For 10 crystals of space group R-3m that contain copper, the mean nearest-neighbour distance and density were calculated with PET-OMat-S, using UPET, and are collected in the table below.

| crystal | mean nearest-neighbour distance (Å) | density (g/cm³) |
|---|---|---|
| Cu3Au | 2.5759 | 11.74 |
| Cu5Ir | 2.4156 | 10.55 |
| In2Ni3Cu3 | 2.5908 | 9.11 |
| CoCu | 2.4919 | 8.99 |
| ZnCu6 | 2.5557 | 8.74 |
| Zr2FeCu3 | 2.6104 | 8.03 |
| AlCu4 | 2.5518 | 7.46 |
| AlGaCu | 2.4939 | 5.48 |
| Li2Mn3CuO8 | 1.9524 | 4.28 |
| K5CuSb2 | 3.1942 | 2.83 |

No clear connection between the density and the mean nearest-neighbour distance can be read from this table.